The net spin moment per atom and mean nearest-neighbour distance of sheets that contain sulfur, as calculated

The table below gives the net spin moment per atom and mean nearest-neighbour distance of 9 sheets that contain sulfur, as calculated with PBE+D3(BJ) in GPAW.

```
crystal                  form  net moment per atom (μB)  mean nearest-neighbour distance (Å)
VAlSe2S2         single layer                      0.06                                 2.38
VSn2S6               2 layers                      0.11                                 2.45
VSn2Se4S2        single layer                      0.13                                 2.54
HfVS4                2 layers                      0.17                                 2.41
Ga2NiS4          single layer                      0.29                                 2.29
VS2                  3 layers                      0.29                                 2.35
VSeS                 2 layers                      0.30                                 2.39
V2AsPS6              2 layers                      0.40                                 2.23
Cr2SeS2    parallel, S over S                      0.89                                 2.25
```

Where the mean nearest-neighbour distance is larger, the net spin moment per atom is mostly smaller. Against this tendency, VSn2Se4S2 has a larger mean nearest-neighbour distance than VAlSe2S2 (2.54 Å against 2.38 Å) and still a larger net spin moment per atom (0.13 μB against 0.06 μB). The net spin moment per atom is largest for Cr2SeS2 (0.89 μB) and smallest for VAlSe2S2 (0.06 μB).